**Data set: minimum direct gaps of crystals of space group P6_3/mmc**

We calculate the minimum direct gaps of 6 crystals of space group P6_3/mmc with PBE+D3(BJ), running CP2K, and collect the results in this table. The crystal structures come from an earlier relaxation with PBE. The mean atomic mass does not come from the calculations. It follows directly from the formula.

```
crystal  mean atomic mass (u)  minimum direct gap (eV)
Li3P                       13                     2.19
Li3As                      24                     1.86
Li3Sb                      36                     1.85
GaInO3                     47                     1.49
Li3Bi                      57                     0.95
Ba3BiN                    127                     0.74
```

At 2.19 eV, the minimum direct gap of Li3P is the largest in the table. Ba3BiN sits at the other end with 0.74 eV. The order by mean atomic mass is the exact reverse of the order by minimum direct gap. The series Li3P 2.19 eV, Li3As 1.86 eV, Li3Sb 1.85 eV, Li3Bi 0.95 eV replaces one element by the next one down its group, and the minimum direct gap drops at every step.